**Computed bulk modulus, minimum optical phonon frequency, maximum zone-centre phonon frequency without LO shift and mean nearest-neighbour distance for a set of crystals of space group P-62m**

Listed in this table are 17 crystals of space group P-62m, together with their bulk modulus, minimum optical phonon frequency, maximum zone-centre phonon frequency without LO shift and mean nearest-neighbour distance. All values were calculated with PBEsol using VASP.

| crystal | bulk modulus (GPa) | min. optical phonon at Γ (cm⁻¹) | max. phonon at Γ, no LO shift (cm⁻¹) | mean nearest-neighbour distance (Å) |
|---|---|---|---|---|
| NaSrSb | 31.3 | 77 | 200.81 | 3.2298 |
| BaNaP | 36.5 | 67 | 208.10 | 3.0983 |
| Mg10CdPb | 40.1 | 51 | 249.60 | 3.1255 |
| Rh5Mo | 302.2 | 157 | 252.64 | 2.6625 |
| NaCaP | 45.5 | 131 | 292.43 | 2.8849 |
| CaCuP | 84.5 | 101 | 323.64 | 2.6261 |
| Pd6Si2Ge | 194.4 | 43 | 353.13 | 2.4660 |
| Zr3Al3Cu2Rh | 140.4 | 126 | 360.19 | 2.5900 |
| ZrPdSi | 174.6 | 98 | 363.84 | 2.5866 |
| Pd2Si | 204.2 | 51 | 370.29 | 2.4599 |
| Pt2Si | 235.3 | 47 | 389.35 | 2.4198 |
| TaPdSi | 222.9 | 79 | 391.35 | 2.4917 |
| CaLiP | 53.2 | 150 | 398.18 | 2.7375 |
| HfTiSi | 154.2 | 120 | 445.36 | 2.6284 |
| TiTaSi | 191.3 | 101 | 498.28 | 2.5546 |
| LiRuP | 155.9 | 169 | 519.70 | 2.3716 |
| Ta5NbN6 | 332.1 | 149 | 711.44 | 2.0783 |

- The bulk modulus ranges from 31.3 GPa for NaSrSb to 332.1 GPa for Ta5NbN6.
- Crystals with a higher bulk modulus tend, on the whole, to have a smaller mean nearest-neighbour distance.
- Compare Rh5Mo and LiRuP: the bulk modulus is higher for Rh5Mo (302.2 GPa against 155.9 GPa), whereas the mean nearest-neighbour distance of Rh5Mo is larger (2.6625 Å against 2.3716 Å). This does not follow the tendency.
- The mean bulk modulus is 37.8 GPa for the 3 crystals that contain sodium, as against 177.5 GPa for the rest of the table.